# Calculated defect formation energy and maximum gap near the Fermi level of point defects in crystals that contain tellurium

Calculations with VASP at the PBE level yielded the defect formation energy and maximum gap near the Fermi level reported below for 13 point defects in crystals that contain tellurium.

| crystal | crystal structure | defect | defect formation energy (eV) | max. gap near the Fermi level (eV) |
|---|---|---|---|---|
| Zn4TeSe3 | P-43m | Se vacancy, cell of 31 atoms | 3.095 | 1.46 |
| Pb4Te2SeS | C2/m | Se-on-Pb antisite (next to 1 S, 2 Se and 3 Te), cell of 32 atoms | 1.809 | 0.23 |
| TeSe2 | P4_32_12 | Se-on-Te antisite, cell of 24 atoms | 0.637 | 0.49 |
| BiSbTe3 | – | Te-on-Bi antisite, sheet, cell of 35 atoms | 1.326 | 0.60 |
| Y2Te2S | – | S-on-Te antisite, sheet, cell of 35 atoms | −1.218 | 0.84 |
| MgTe | Cmc2_1 | Te interstitial, +1.5% biaxial strain in the (10-10) plane, cell of 33 atoms | 2.980 | 1.74 |
| TeSe5 | P1 | Se-on-Te antisite, cell of 30 atoms | 0.042 | 0.72 |
| Zn3TeSeS | P3m1 | Zn vacancy (next to 4 Te), cell of 35 atoms | 1.421 | 0.29 |
| Cd5Te3Se2 | Cm | Cd-on-Te antisite (site 3 of 3), cell of 30 atoms | 2.716 | 0.46 |
| Zn2TeSe | P3m1 | Te interstitial, cell of 37 atoms | 2.349 | 0.34 |
| LiSbTe2 | R-3m | Sb-on-Te antisite, −1% biaxial strain in the (0001) plane, cell of 28 atoms | 0.911 | 0.74 |
| Na2Te | antifluorite | Te interstitial, cell of 25 atoms | 1.389 | 1.25 |
| Sb4Te3Se3 | Pm | O interstitial, cell of 31 atoms | −0.891 | 0.39 |

Among the crystals in the table, the Te interstitial in MgTe has the largest maximum gap near the Fermi level (1.74 eV), whereas the Se-on-Pb antisite in Pb4Te2SeS has the smallest (0.23 eV). Comparing the maximum gap near the Fermi level with the defect formation energy, we find no clear trend in this table. Averaged over the 8 crystals that contain selenium, the maximum gap near the Fermi level is 0.55 eV, compared with 1.03 eV for the others. The defects considered here are neutral, with energies given for atoms exchanged with the pure elements.